### Point defects in crystals that contain silicon and their density of states near the Fermi level, change in volume per atom and distance to the site's neighbours

In this section we compare 10 point defects in crystals that contain silicon. With PBEsol in VASP, we calculate their density of states near the Fermi level, change in volume per atom and distance to the site's neighbours, which the table lists.

| crystal | crystal structure | defect | DOS within 0.4 eV of the Fermi level (states/eV per atom) | change in volume (%) | mean distance to neighbours (Å) |
|---|---|---|---|---|---|
| SiSn | I-4m2 | 16.7% Ga | 0.188 | -3.8 | 2.512 |
| TiNiSi4 | R-3m | Co-doped, cell of 24 atoms | 0.315 | -0.3 | 2.299 |
| Si14GeC | P3m1 | As-doped, cell of 64 atoms | 0.101 | 0.0 | 2.402 |
| Si3Ge3SnC | Pm | 16.7% As | 0.182 | 0.4 | 2.502 |
| NiSi | Pnma | 12.5% Ga, −0.5% biaxial strain in the (001) plane | 0.262 | 1.1 | 2.468 |
| CoNiSi4 | R-3m | Cu-doped, cell of 24 atoms | 0.198 | 1.1 | 2.382 |
| LaIrSi3 | I4mm | 16.7% Al | 0.320 | 1.8 | 2.619 |
| TiCoSi | P-62m | 16.7% Ru | 0.682 | 2.1 | 2.646 |
| NiPtSi2 | Pmn2_1 | 12.5% In | 0.267 | 3.8 | 2.679 |
| TaWMo2Si8 | Pmmm | 12.5% In | 0.307 | 5.6 | 2.771 |

- The change in volume per atom and the distance to the site's neighbours mostly rise together: a larger change in volume per atom usually comes with a larger distance to the site's neighbours.
- Cu-doped CoNiSi4 does not follow this trend. Its change in volume per atom is larger than that of SiSn with 16.7% Ga (1.1 % against -3.8 %), but its distance to the site's neighbours is smaller (2.382 Å against 2.512 Å).
- TaWMo2Si8 with 12.5% In has the largest change in volume per atom in the table (5.6 %), and SiSn with 16.7% Ga has the smallest change in volume per atom (-3.8 %).